**Crystals that contain potassium: calculated bulk modulus, formation energy and elastic constant C33**

Listed below are the bulk modulus, formation energy and elastic constant C33 of 11 crystals that contain potassium, as calculated using MACE-MPA-0 and the MACE code.

| crystal | bulk modulus (GPa) | formation energy (eV/atom) | C33 (GPa) |
|---|---|---|---|
| K3IBr2 (P-3m1) | 12.22 | −1.796 | 18.92 |
| KBa3Ru2O9 (P6_3/mmc) | 61.33 | −1.961 | 106.99 |
| KSbO2 (R-3m) | 71.49 | −1.347 | 96.95 |
| KLuSn2O6 (P4/mmm) | 151.56 | −2.127 | 322.56 |
| Cs2K3NaTeO2 (P-4m2) | 17.31 | −1.062 | 31.21 |
| KLaTi2O6 (P4/mmm) | 181.17 | −3.201 | 320.44 |
| K2Si2O5 (I4_1/a) | 66.75 | −2.678 | 93.89 |
| KBiO3 (R-3) | 45.39 | −1.353 | 70.58 |
| Rb2K2Br2O (I4/mmm) | 14.58 | −1.574 | 31.95 |
| KLi2Ta2Nb2AgO12 (R3) | 72.40 | −2.531 | 174.31 |
| CsKNb2O6 (P4/mmm) | 158.46 | −2.458 | 314.53 |

For most of the crystals, a higher elastic constant C33 goes together with a higher bulk modulus. An exception is KBa3Ru2O9: its elastic constant C33 (106.99 GPa) is higher than that of KSbO2 (96.95 GPa), yet its bulk modulus (61.33 GPa) is lower than that of KSbO2 (71.49 GPa).

Whether each of these crystals can actually be prepared lies outside the scope of such calculations, and several of them are known only as hypothetical structures.